**Point defects in crystals that contain niobium, with calculated change in volume per atom and distance to the site's neighbours**

Calculated data: change in volume per atom and distance to the site's neighbours of 8 point defects in crystals that contain niobium. Method: PBEsol. Program: VASP.

| crystal | crystal structure | defect | change in volume (%) | mean distance to neighbours (Å) |
|---|---|---|---|---|
| NbSiC2 | P3m1 | V-doped, cell of 36 atoms | -1.32 | 1.9345 |
| LaYNb2O8 | C2 | 12.5% H | -0.50 | 1.9057 |
| Hf4NbC5 | I4/mmm | 10% O | -0.46 | 2.3177 |
| Ti2Ta2NbC5 | R3m | 6.67% N | -0.15 | 2.2613 |
| TaNbAs2 | Imm2 | 20% Ti, +0.5% biaxial strain in the (001) plane | -0.15 | 2.5859 |
| Nb3Pt | Pm-3n | Ta-doped, cell of 32 atoms | 0.03 | 2.9783 |
| TaNbN2 | Pmm2 | P-doped, cell of 32 atoms | 2.94 | 2.3394 |
| NaNbSe2 | P6_3/mmc | 25% Ba, +1.2% biaxial strain in the (0001) plane | 3.42 | 3.2778 |

The change in volume per atom follows the distance to the site's neighbours in most cases. A larger distance to the site's neighbours tends to mean a larger change in volume per atom. Compare V-doped NbSiC2 with LaYNb2O8 with 12.5% H. V-doped NbSiC2 has the larger distance to the site's neighbours (1.9345 Å against 1.9057 Å), but its change in volume per atom is smaller (-1.32 % against -0.50 %). Split the table by whether the crystals contain carbon. The 3 that do have a mean distance to the site's neighbours of 2.1712 Å. The others average 2.6174 Å. Similar distance to the site's neighbours does not mean similar change in volume per atom here. Hf4NbC5 with 10% O and P-doped TaNbN2 have 2.3177 Å and 2.3394 Å, but -0.46 % and 2.94 %. The largest distance to the site's neighbours is that of NaNbSe2 with 25% Ba, at 3.2778 Å. The smallest distance to the site's neighbours is that of LaYNb2O8 with 12.5% H, at 1.9057 Å.